The table lists mean nearest-neighbour distance, energy above the bulk and layer spacing for 12 sheets that contain oxygen, calculated at the MACE-MPA-0+D3(BJ) level with MACE 0.3.16.

```
crystal	form	mean nearest-neighbour distance (Å)	energy above the bulk (J/m²)	layer spacing (Å)
LaBiS2O	2 layers	2.513	0.8	13.77
Cu2Bi2SeSO2	3 layers	2.349	2.3	8.53
PbO	3 layers	2.266	0.5	5.85
Ti2CO2	2 layers	1.904	1.0	5.37
ScAlO3	4 layers	1.877	1.3	6.66
Ge2CO2	5 layers	1.863	0.8	6.24
Nb2O5	2 layers	1.863	0.5	7.18
As2O3	2 layers	1.816	0.4	6.63
CrTeO6	2 layers	1.739	0.2	4.86
VAsO5	2 layers	1.728	0.3	5.15
V2O5	2 layers	1.724	0.4	4.49
K2Pb3C3O9F2	2 layers	1.716	0.4	11.86
```

Extremes of mean nearest-neighbour distance: LaBiS2O at 2.513 Å and K2Pb3C3O9F2 at 1.716 Å. A higher energy above the bulk tends to go with a larger mean nearest-neighbour distance. Compared with CrTeO6, K2Pb3C3O9F2 has a higher energy above the bulk, 0.4 J/m² against 0.2 J/m², but a smaller mean nearest-neighbour distance, 1.716 Å against 1.739 Å.